## Table of net spin moment per atom and degree of spin polarisation near the Fermi level for crystals of three elements

For 18 crystals of three elements, net spin moment per atom and degree of spin polarisation near the Fermi level were calculated with LDA using CP2K. The results are given below. Atomic positions and cell parameters were taken from a preceding PBEsol relaxation. Unlike the other quantities, the mean atomic mass requires no calculation of the crystal. It is fixed by the formula.

```
crystal	structure	net moment per atom (μB)	mean atomic mass (u)	degree of spin polarisation (%)
ZrFe2Sn2	I4/mmm	1.046	88.1	46.6
MnCrSb2	Pnnm	1.401	87.6	3.1
Cr2SbAs	Pmn2_1	1.247	75.2	20.5
Mn3Cu5Ag2	P4/mmm	1.113	69.8	49.5
Mn3CuAs2	P4mm	1.171	63.0	28.8
BiFeO3	R3m	0.688	62.6	55.7
MnNi2Ge	Heusler	0.981	61.2	24.0
GaFe6Ge2	P-62m	1.423	61.1	53.5
Mg3V2As3	R32	0.537	49.9	1.1
LaFeO3	cubic perovskite	0.604	48.6	54.6
MnNiP	P-62m	0.774	48.2	59.0
MnAl2Cu	P4/mmm	0.552	43.1	6.3
FeNiB	Ima2	0.759	41.8	40.6
TiCr3S6	R3	0.200	39.6	89.5
KCrF3	cubic perovskite	0.800	29.6	100.0
ScCrH2	Pmmm	0.551	24.7	12.3
TiAl3O6	R3	0.100	22.5	100.0
MnCrB8	C2/m	0.049	19.3	32.2
```

Crystals with a higher mean atomic mass mostly have a larger net spin moment per atom as well. Compare Mg3V2As3 (mean atomic mass 49.9 u, net spin moment per atom 0.537 μB) with KCrF3 (mean atomic mass 29.6 u, net spin moment per atom 0.800 μB). Here the crystal with the higher mean atomic mass has the smaller net spin moment per atom.